The volume per atom and band gap of crystals that contain potassium

In the table I have put together the volume per atom and band gap of 10 crystals that contain potassium. I calculated every value myself in VASP at the LDA level. Compared with measured band gaps, those from LDA are usually too small.

| crystal | structure | volume per atom (Å³) | band gap (eV) |
|---|---|---|---|
| K3Na | Fm-3m | 55.0 | 0.00 |
| KCl | rock salt | 28.1 | 5.11 |
| KSrBr3 | cubic perovskite | 38.6 | 3.51 |
| K2S | antifluorite | 31.1 | 2.32 |
| K2Pd | P4/mmm | 33.9 | 0.00 |
| KCrF3 | cubic perovskite | 13.2 | 0.00 |
| KBr | rock salt | 32.5 | 4.33 |
| KI | CsCl type | 35.1 | 3.33 |
| KBr | CsCl type | 28.2 | 4.06 |
| KI | rock salt | 39.8 | 3.87 |

The volume per atom and the band gap do not seem to be related in any clear way here. I found the largest volume per atom for K3Na, at 55.0 Å³, while the smallest belongs to KCrF3, at 13.2 Å³. The volume per atom increases steadily through the series KCl 28.1 Å³, KBr (rock salt) 32.5 Å³, KI (rock salt) 39.8 Å³, in which one element is swapped for the next heavier one in the same group.